# Table of mean nearest-neighbour distance, minimum direct gap, formation energy and density, crystals that contain niobium

Calculated mean nearest-neighbour distance, minimum direct gap, formation energy and density for 13 crystals that contain niobium follow. Method: PW91, program: SIESTA 5.4.2.

```
crystal            mean nearest-neighbour distance (Å)  minimum direct gap (eV)  formation energy (eV/atom)  density (g/cm³)
LiNbO3 (C2/m)                                     1.99                      3.6                     -2.6340            3.935
TaNbV2O10 (Amm2)                                  1.78                      1.6                     -2.5308            4.010
LiNbO3 (R-3c)                                     2.00                      2.5                     -2.6542            4.487
LiNbO3 (R3c)                                      1.94                      3.3                     -2.6801            4.487
Sr3LiNbO6 (R-3c)                                  2.17                      3.3                     -3.0269            4.827
TaNbO5 (Pmc2_1)                                   1.87                      2.6                     -2.7807            4.836
NaNbO2 (P6_3/mmc)                                 2.21                      1.6                     -2.3574            5.466
Na2TaNbO6 (R3)                                    2.04                      2.5                     -2.6980            5.627
Li2TaNbO6 (R-3)                                   2.00                      2.9                     -2.7385            5.836
Y2TaNbO8 (C2)                                     1.97                      3.8                     -3.4318            6.398
LuNbO4 (P2_1)                                     2.03                      2.8                     -3.2487            7.684
TaNbAg2O6 (R3)                                    2.05                      1.9                     -2.0290            7.775
TaNbN2 (Imm2)                                     2.23                      0.6                     -1.3772           11.398
```

Crystals with a higher formation energy mostly have a smaller minimum direct gap. LiNbO3 (C2/m) and TaNbO5 break the pattern. Formation energy: -2.6340 eV/atom for LiNbO3 (C2/m), -2.7807 eV/atom for TaNbO5. Minimum direct gap: 3.6 eV for LiNbO3 (C2/m), 2.6 eV for TaNbO5, so the minimum direct gap of LiNbO3 (C2/m) is larger. Averaged over the 5 crystals that contain lithium, minimum direct gap is 3.1 eV. Over the remaining crystals it is 2.2 eV. At the top of the minimum direct gap range is Y2TaNbO8 with 3.8 eV. At the bottom is TaNbN2 with 0.6 eV.